For 13 crystals of space group P2 that contain oxygen, we calculated volume per atom and lattice parameter b with PBEsol as implemented in Quantum ESPRESSO, and the results are collected below. Unlike the other columns, the mean atomic mass needs no calculation, since the formula fixes it.

| crystal | mean atomic mass (u) | volume per atom (Å³) | b (Å) |
|---|---|---|---|
| ZrHfTi2O8 | 41 | 12.7 | 5.4856 |
| YScNb2O8 | 37 | 11.6 | 5.4024 |
| Zr2TiSi3O12 | 28 | 15.9 | 5.7424 |
| HfTi3O8 | 38 | 10.6 | 5.5503 |
| GaCuW2O8 | 52 | 10.7 | 5.6357 |
| Li6NbAsO8 | 21 | 8.9 | 5.9372 |
| AlCuW2O8 | 49 | 10.3 | 5.5719 |
| NbIn2SbO8 | 48 | 12.1 | 5.7728 |
| HfTi2WO8 | 49 | 12.3 | 5.4786 |
| InCuW2O8 | 56 | 11.5 | 5.7890 |
| MgZnW2O8 | 49 | 10.9 | 5.6977 |
| NbVIn2O8 | 42 | 11.5 | 5.7155 |
| AuW2SbO8 | 68 | 13.2 | 5.7546 |

For these crystals, the lattice parameter b does not follow the mean atomic mass in any consistent way. Taking the 3 crystals that contain hafnium on their own gives a mean lattice parameter b of 5.5048 Å, against 5.7019 Å for the others.